# Computed Poisson's ratio and mean nearest-neighbour distance of selected crystals of space group P4/mmm

For 9 crystals of space group P4/mmm, we calculated the Poisson's ratio and mean nearest-neighbour distance with SevenNet-l3i5+D3(BJ), using SevenNet, and collect the results in the following table.

```
crystal     Poisson's ratio  mean nearest-neighbour distance (Å)
CsN3                   0.35                                 1.71
KNaTa2O6               0.27                                 2.15
Ba2TaAlO6              0.23                                 2.14
Ba2SrZr3O9             0.26                                 2.27
Sr2NbAlO6              0.25                                 2.09
KN3                    0.38                                 1.63
LaLuAl2O6              0.26                                 2.00
Ba2ZrSnO6              0.24                                 2.26
RbN3                   0.36                                 1.66
```

The Poisson's ratio is highest for KN3 (0.38) and lowest for Ba2TaAlO6 (0.23). In most cases, a higher Poisson's ratio goes together with a smaller mean nearest-neighbour distance. The trend does not hold for Ba2SrZr3O9 and Ba2TaAlO6. Although Ba2SrZr3O9 has the higher Poisson's ratio of the two (0.26 against 0.23), its mean nearest-neighbour distance is larger than that of Ba2TaAlO6 (2.27 Å against 2.14 Å). The mean Poisson's ratio is 0.25 for the 6 crystals that contain oxygen and 0.36 for all other entries.